### Results for films that contain arsenic: surface energy and mean nearest-neighbour distance

The following table holds surface energy and mean nearest-neighbour distance of 13 films that contain arsenic, as computed with PET-MAD-S 1.6 in UPET 0.3.1.

\begin{tabular}{lrrrr}
\hline
crystal & crystal structure & film & surface energy (J/m²) & mean nearest-neighbour distance (Å) \\
\hline
BaAgAs(11-20) & P6\_3/mmc & 4.6 Å & 0.737 & 2.79 \\
BaAg2As2(100) & I4/mmm & 9.0 Å & 0.796 & 2.74 \\
AlInSbAs(11-20) & P3m1 & 15.3 Å & 0.532 & 2.54 \\
HfMoAs4(010) & Cm & 5.0 Å & 1.584 & 2.52 \\
Al2Ga3Sb3As2(11-20) & R3m & 4.3 Å & 0.526 & 2.51 \\
Ga3In2As5(100) & I-4m2 & 8.2 Å & 0.603 & 2.49 \\
AlGaSbAs(11-20) & R3m & 4.2 Å & 0.548 & 2.46 \\
Al2Ga2InAs5(11-20) & R3m & 8.1 Å & 0.684 & 2.45 \\
GaInAsP(11-20) & R3m & 8.1 Å & 0.564 & 2.43 \\
ZnGeAs2(11-20) & R3m & 4.0 Å & 0.520 & 2.36 \\
In2AsN(11-20) & R3m & 7.7 Å & 0.401 & 2.24 \\
AlBBiAs(11-20) & R3m & 5.9 Å & 0.664 & 2.17 \\
B2SbAs(11-20) & R3m & 5.3 Å & 1.305 & 2.02 \\
\hline
\end{tabular}

The surface energy spans from 0.401 J/m² for In2AsN(11-20) to 1.584 J/m² for HfMoAs4(010). The surface energy and the mean nearest-neighbour distance vary here without any clear connection.